## Calculated volume per atom, formation energy and net spin moment per atom for crystals that contain sulfur

For this table we calculated the volume per atom, formation energy and net spin moment per atom of 18 crystals that contain sulfur, using PBE+D3(BJ) as implemented in VASP.

| crystal | structure | volume per atom (Å³) | formation energy (eV/atom) | net moment per atom (μB) |
|---|---|---|---|---|
| NbCrS4 | Cm | 16.9 | -0.956 | 0.08 |
| V2SeS3 | P-3m1 | 17.1 | -0.913 | 0.27 |
| ReMo3S8 | P-6m2 | 17.1 | -0.846 | 0.02 |
| V2Mo2SeS7 | Pm | 17.1 | -0.957 | 0.12 |
| V2Mo2SeS7 | P3m1 | 17.2 | -0.960 | 0.13 |
| NbVW2S8 | P3m1 | 17.5 | -1.000 | 0.08 |
| Nb2VWS8 | P3m1 | 17.9 | -1.049 | 0.07 |
| VWSe2S2 | P-3m1 | 18.3 | -0.791 | 0.14 |
| VWTeS3 | P3m1 | 18.3 | -0.707 | 0.11 |
| VWSe3S | P3m1 | 18.9 | -0.714 | 0.14 |
| ZrVS4 | P-3m1 | 19.0 | -1.230 | 0.17 |
| Nb3VSe4S4 | P3m1 | 19.4 | -0.951 | 0.08 |
| VGaSe2S2 | Pm | 19.5 | -0.550 | 0.05 |
| Re4Te3Se2S3 | P3m1 | 19.8 | -0.075 | 0.08 |
| HfVSe2S2 | P-3m1 | 20.0 | -1.051 | 0.18 |
| VSnSe3S | Cm | 21.8 | -0.496 | 0.10 |
| VInSe2S2 | Cm | 21.8 | -0.490 | 0.33 |
| VSnSe3S | Pm | 21.9 | -0.495 | 0.12 |

For these crystals, volume per atom and net spin moment per atom vary largely independently of each other. For V2SeS3 and V2Mo2SeS7 (P3m1) the volume per atom is almost the same (17.1 Å³ versus 17.2 Å³), yet the net spin moment per atom of V2SeS3 is 0.27 μB and that of V2Mo2SeS7 (P3m1) is 0.13 μB.